Table of change in volume per atom and distance to the site's neighbours for point defects in crystals that contain tungsten

For 12 point defects in crystals that contain tungsten the calculated change in volume per atom and distance to the site's neighbours are given below. The calculations used PBE+D3(BJ) and were run in GPAW.

```
crystal    crystal structure                                            defect  change in volume (%)  mean distance to neighbours (Å)
NbWSe4                 P-6m2                         V-doped, cell of 24 atoms                 −0.42                             2.50
TaW3Te2S6               P3m1                         I-doped, cell of 36 atoms                  1.00                             3.11
NbWSe2S2               P-6m2                                          12.5% As                 −0.72                             2.65
HfW3S8                 P-6m2                        Sb-doped, cell of 36 atoms                  2.90                             2.62
WMoTe2S2                P3m1                                           12.5% P                 −0.65                             2.42
WSe2                P6_3/mmc  25% Ta, +0.8% biaxial strain in the (0001) plane                 −0.07                             2.57
TaW3Se8                 Pmm2                                          6.25% Bi                  2.19                             2.97
W2Mo2SeS7               P3m1                        Sb-doped, cell of 48 atoms                  1.20                             2.76
NbWTe2Se2               P3m1                        As-doped, cell of 24 atoms                 −0.16                             2.55
WMoSeS3                   Pm                         P-doped, cell of 24 atoms                 −1.67                             2.41
WMoSe2S2                P3m1                                            25% Cl                 −0.81                             2.58
WS2                      R3m                                           14.3% V                 −1.71                             2.36
```

Crystals with a larger change in volume per atom tend to have a larger distance to the site's neighbours as well, though not in every case. V-doped NbWSe4 and WMoSe2S2 with 25% Cl go against this tendency. V-doped NbWSe4 has the larger change in volume per atom (−0.42 % against −0.81 %), yet its distance to the site's neighbours is smaller (2.50 Å against 2.58 Å). The largest change in volume per atom in the table belongs to Sb-doped HfW3S8 (2.90 %), the smallest to WS2 with 14.3% V (−1.71 %).